### Effective electron mass and band gap for a set of crystals of three elements

The table lists the effective electron mass and band gap of 10 crystals of three elements, calculated with PBEsol in SIESTA 5.4.2.

```
crystal           electron mass (mₑ)  band gap (eV)
CdPbSe2 (R-3m)                  0.19           0.37
Ga5In2P7 (R3m)                  0.20           1.06
Al5As3P2 (R3m)                  0.31           1.29
Al5As2P3 (R3m)                  0.32           1.17
Li6CdBr8 (Fm-3m)                0.35           3.31
Ag2SnCl6 (Fm-3m)                0.51           1.45
CaSO4 (Cmcm)                    0.53           5.92
Na3YF6 (Fm-3m)                  0.60           5.26
ZrSi3O8 (P2/m)                  0.83           1.21
ScTaO4 (Pnc2)                   1.35           3.51
```

The effective electron mass mostly rises with the band gap: a larger band gap tends to mean a larger effective electron mass. Li6CdBr8 and ZrSi3O8 run against this: Li6CdBr8 has the larger band gap (3.31 eV against 1.21 eV), yet its effective electron mass is smaller (0.35 mₑ against 0.83 mₑ). The 3 crystals that contain phosphorus have a mean band gap of 1.17 eV, the others one of 3.00 eV. Band gaps from PBEsol usually lie below experiment.